Table of net spin moments per atom for crystals that contain iron

This table gives calculated values of the net spin moments per atom for 19 crystals that contain iron, obtained with WC in FLEUR. The structures used here come from an earlier relaxation with PBEsol. The mean atomic masses are determined by the formulas, not by the calculations.

\begin{tabular}{lrrr}
\hline
crystal & structure & net moment per atom (μB) & mean atomic mass (u) \\
\hline
FeP & Pnma & 0.00 & 43.41 \\
Mn3Fe & Fm-3m & 0.00 & 55.16 \\
Fe2PtRu & P4/mmm & 0.00 & 101.96 \\
FeCoB2 & Amm2 & 0.16 & 34.10 \\
La2Fe3Ru3Si4 & P2/m & 0.32 & 71.74 \\
FeAs & NiAs type & 0.41 & 65.38 \\
TaFe & CsCl type & 0.43 & 118.40 \\
NbFe2 & cubic Laves & 0.53 & 68.20 \\
HfFe6Ge6 & P6/mmm & 0.60 & 73.03 \\
Fe2N & P-31m & 0.88 & 41.90 \\
Fe2Ni9Pt & P4/mmm & 0.93 & 69.58 \\
Fe2Co3Ni6Ru & Cm & 0.96 & 61.81 \\
FeNiPdPt & P4/mmm & 1.12 & 104.01 \\
ZnFe2Co4Si & P4/mmm & 1.24 & 55.11 \\
Fe3Ge & Cu3Au type & 1.56 & 60.04 \\
FeNi & CsCl type & 1.70 & 57.27 \\
Fe7W & Im-3m & 1.71 & 71.84 \\
FeRh & CsCl type & 2.11 & 79.38 \\
Fe4Co & I4/mmm & 2.26 & 56.46 \\
\hline
\end{tabular}

Here the mean atomic mass and the net spin moment per atom do not vary together in any recognizable way.